The table below lists density, density of states near the Fermi level, mean nearest-neighbour distance and Fermi velocity for 11 crystals that contain copper. These are calculated values, obtained with PBEsol using GPAW.

| crystal | structure | density (g/cm³) | DOS within 0.2 eV of the Fermi level (states/eV per atom) | mean nearest-neighbour distance (Å) | mean Fermi velocity (×10⁵ m/s) |
|---|---|---|---|---|---|
| CuAsPI | Pmm2 | 6.0 | 0.38 | 2.496 | 7.099 |
| AlCuSn | I4mm | 6.6 | 0.37 | 2.682 | 11.634 |
| CdCuO2 | P-4m2 | 7.4 | 0.25 | 2.021 | 4.638 |
| CoCu2Pt | P4mm | 12.9 | 0.67 | 2.514 | 3.610 |
| CuRuBC | Amm2 | 8.6 | 0.45 | 1.881 | 3.514 |
| CoCuPt | P3m1 | 13.9 | 0.92 | 2.531 | 3.708 |
| GaCdCu | Pmmm | 7.7 | 0.31 | 2.562 | 10.466 |
| Ga2Cu | P4/mmm | 7.4 | 0.26 | 2.518 | 10.709 |
| TiAlCuPt | F-43m | 9.8 | 0.41 | 2.640 | 2.664 |
| ScZrCu2 | Pm | 6.5 | 0.80 | 2.636 | 2.009 |
| Ti2CuIr | P4/mmm | 10.2 | 0.91 | 2.637 | 2.103 |

In most cases, a crystal whose Fermi velocity is higher has a density of states near the Fermi level that is lower. AlCuSn and CdCuO2 are a case where the trend breaks. Although AlCuSn has the higher Fermi velocity, at 11.634 ×10⁵ m/s versus 4.638 ×10⁵ m/s, its density of states near the Fermi level is higher, at 0.37 states/eV per atom versus 0.25 states/eV per atom. At the top end of the density of states near the Fermi level column sits CoCuPt with 0.92 states/eV per atom. At the bottom end sits CdCuO2 with 0.25 states/eV per atom.